Crystals that contain gallium: Young's modulus, formation energy, longitudinal speed of sound and elastic constant C33

This screening covers 19 crystals that contain gallium. For each crystal, the Young's modulus, formation energy, longitudinal speed of sound and elastic constant C33 were computed at the PET-OMat-S level using UPET.

```
crystal             Young's modulus (GPa)  formation energy (eV/atom)  longitudinal speed of sound (km/s)  C33 (GPa)
YAl2GaN4 (P-42m)                   155.42                       −1.06                                7.27        215
TiGa2Ag (P4/mmm)                   127.07                       −0.28                                4.74        169
ScAlGa2N4 (P-42m)                  196.76                       −0.96                                7.58        224
LiGa2CuTe4 (I-42m)                  47.26                       −0.45                                3.46         54
GaAgHg2Se4 (I-42m)                  42.00                       −0.32                                3.16         55
Ga2InSbAs2 (I-4m2)                  72.44                       −0.21                                4.10         76
Ga5BP6 (P3m1)                      129.02                       −0.29                                6.24        187
Ga8SbAs2P5 (R3m)                   100.74                       −0.33                                5.12        138
VGaSnC (P3m1)                       84.63                        0.44                                4.67        152
GaTlBi2 (P3m1)                      34.16                        0.15                                2.51         58
Ga6InSb4As3 (R3m)                   67.44                       −0.17                                3.97         99
ScAlGa2N4 (R3m)                    321.53                       −0.78                                8.27        463
BaGa4Cu3 (P4/mmm)                   58.32                       −0.19                                3.62         84
SrGaAg2 (R-3m)                      43.94                       −0.28                                3.22         56
MnGa2 (P4/mmm)                     167.00                       −0.19                                5.35        294
Al3Ga2InSb6 (P3m1)                  61.95                       −0.12                                4.00         93
Al2GaBN4 (I-42m)                   355.78                       −1.02                                9.94        336
Sc2Ga2InN5 (R3m)                   210.69                       −0.71                                6.91        363
TiGaRu2 (P4/mmm)                   233.14                       −0.58                                5.85        327
```

Of all crystals listed, VGaSnC has the highest formation energy (0.44 eV/atom). YAl2GaN4 has the lowest formation energy (−1.06 eV/atom). There is an inverse tendency between formation energy and longitudinal speed of sound. Crystals with a higher formation energy mostly show a lower longitudinal speed of sound.

An example against the trend is MnGa2. Its formation energy of −0.19 eV/atom exceeds the −0.45 eV/atom of LiGa2CuTe4. Its longitudinal speed of sound of 5.35 km/s is nonetheless higher than that of LiGa2CuTe4, which is 3.46 km/s. The mean formation energy is −0.91 eV/atom for the 5 crystals that contain nitrogen. It is −0.20 eV/atom for all other crystals listed.